Below are 11 crystals of space group P2 that contain oxygen with their maximum atomic spin moment and formation energy, all computed with PBE+U using VASP.

| crystal | max. spin moment of an atom (μB) | formation energy (eV/atom) |
|---|---|---|
| Cr3CuAg4O8 | 2.9 | −1.315 |
| Li4MnTe3O12 | 3.1 | −1.844 |
| Mn11NiO16 | 4.6 | −1.980 |
| Li4Mn3CoO8 | 3.8 | −2.043 |
| K2V2NiO7 | 1.8 | −2.229 |
| NaLiCr2O4 | 2.9 | −2.312 |
| V2Al2Fe2O9 | 4.3 | −2.353 |
| Al7FeBi4O18 | 4.3 | −2.713 |
| CrAl7Bi4O18 | 2.9 | −2.772 |
| HfNb2FeO8 | 3.8 | −3.054 |
| HfTa2CoO8 | 2.7 | −3.193 |

A plot of maximum atomic spin moment against formation energy for these crystals would show scatter rather than a trend. Crystals that contain iron (3 in the table) average 4.1 μB in maximum atomic spin moment, while the others average 3.1 μB.